Each of the 11 films that contain oxygen in this table has its surface energy and band gap given, calculated with PBEsol in VASP 6.6.1.

| crystal | crystal structure | film | surface energy (J/m²) | band gap (eV) |
|---|---|---|---|---|
| MgV2O6(010) | C2/m | 5.2 Å | 0.419 | 2.6 |
| V2CdO6(010) | C2/m | 3.5 Å | 0.560 | 2.5 |
| TiNbO4(100) | Imm2 | 7.8 Å | 0.573 | 0.0 |
| GaAgO2(11-20) | R-3m | 9.0 Å | 1.030 | 0.7 |
| VGeO4(100) | Cmmm | 9.5 Å | 1.073 | 0.0 |
| Sr2TiO4(100) | I4/mmm | 9.7 Å | 1.073 | 1.8 |
| MgSiO3(100) | C2/m | 20.7 Å | 1.131 | 3.3 |
| Ti2O3(100) | Pnma | 3.9 Å | 1.232 | 0.4 |
| MgCu2O3(010) | Pmmn | 14.0 Å | 1.453 | 0.0 |
| HfO2(001) | Pbca | 15.1 Å | 1.849 | 3.3 |
| MgO(110) | rock salt | 17.9 Å | 2.356 | 2.2 |

The surface energy ranges from 0.419 J/m² for MgV2O6(010) up to 2.356 J/m² for MgO(110). No clear link between the band gap and the surface energy shows up in these rows.